**Crystals of two elements compared by minimum direct gaps**

For 13 crystals of two elements, the minimum direct gaps were calculated with r2SCAN, using GPAW 26.7.0. The results are collected in the table that follows. The crystal structures used here had previously been relaxed with PBE+D3(BJ). The mean atomic mass is included for reference. It depends only on the formula and not on any calculation.

```json
[
  {"crystal": "SiS2", "structure": "Ibam", "mean atomic mass (u)": 31, "minimum direct gap (eV)": 3.39},
  {"crystal": "WS2", "structure": "P6_3/mmc", "mean atomic mass (u)": 83, "minimum direct gap (eV)": 1.96},
  {"crystal": "GeS2", "structure": "P4_2/nmc", "mean atomic mass (u)": 46, "minimum direct gap (eV)": 1.64},
  {"crystal": "InTe", "structure": "R3m", "mean atomic mass (u)": 121, "minimum direct gap (eV)": 0.60},
  {"crystal": "GaSe", "structure": "P-6m2", "mean atomic mass (u)": 74, "minimum direct gap (eV)": 1.29},
  {"crystal": "In2Se3", "structure": "Imm2", "mean atomic mass (u)": 93, "minimum direct gap (eV)": 0.62},
  {"crystal": "WO2", "structure": "P6_3/mmc", "mean atomic mass (u)": 72, "minimum direct gap (eV)": 1.72},
  {"crystal": "CuI", "structure": "P3m1", "mean atomic mass (u)": 95, "minimum direct gap (eV)": 2.05},
  {"crystal": "Sb2S3", "structure": "R-3m", "mean atomic mass (u)": 68, "minimum direct gap (eV)": 0.36},
  {"crystal": "GeS2", "structure": "CdI2 type", "mean atomic mass (u)": 46, "minimum direct gap (eV)": 1.49},
  {"crystal": "BaI2", "structure": "CdI2 type", "mean atomic mass (u)": 130, "minimum direct gap (eV)": 4.48},
  {"crystal": "SiSe2", "structure": "Ibam", "mean atomic mass (u)": 62, "minimum direct gap (eV)": 2.10},
  {"crystal": "InTe", "structure": "C2/m", "mean atomic mass (u)": 121, "minimum direct gap (eV)": 0.46}
]
```

The spread in minimum direct gap is bounded by Sb2S3, at 0.36 eV, and BaI2, at 4.48 eV. Knowing the mean atomic mass of one of these crystals says little about its minimum direct gap. Those 3 crystals that contain indium average 0.56 eV in minimum direct gap, while the remaining ones average 2.05 eV.